**Transverse speed of sound, minimum optical phonon frequency and bulk modulus of crystals that contain germanium from calculation**

We calculate the transverse speed of sound, minimum optical phonon frequency and bulk modulus of 9 crystals that contain germanium with PBEsol, using GPAW, and collect the results in the table below.

```
crystal                     transverse speed of sound (km/s)  min. optical phonon at Γ (cm⁻¹)  bulk modulus (GPa)
CsGeCl3 (cubic perovskite)                               2.2                            -78.2                  32
CdGeAs2 (I-42d)                                          2.3                             41.8                  62
HfNiGe (half-Heusler)                                    2.9                            199.9                 159
Ru2SiGe (P2_1)                                           3.3                            135.0                 213
Si5Ge3 (Amm2)                                            3.5                             73.5                  77
SiGe2 (C2/m)                                             3.5                             82.2                  77
V2GeC (R3m)                                              4.1                            146.1                 202
WMoSi2Ge2 (Cmmm)                                         4.3                            157.1                 206
GeO2 (P4_2/mnm)                                          4.7                            141.9                 242
```

GeO2 has the highest transverse speed of sound in the table, 4.7 km/s, and CsGeCl3 has the lowest, 2.2 km/s. As the transverse speed of sound rises, the bulk modulus tends to rise too. V2GeC and Ru2SiGe go against the tendency. The transverse speed of sound of V2GeC is higher (4.1 km/s, compared with 3.3 km/s), and still its bulk modulus is lower: 202 GPa compared with 213 GPa.

Read each negative entry in the table as an imaginary frequency. If you find one, the structure is not stable in the form we computed.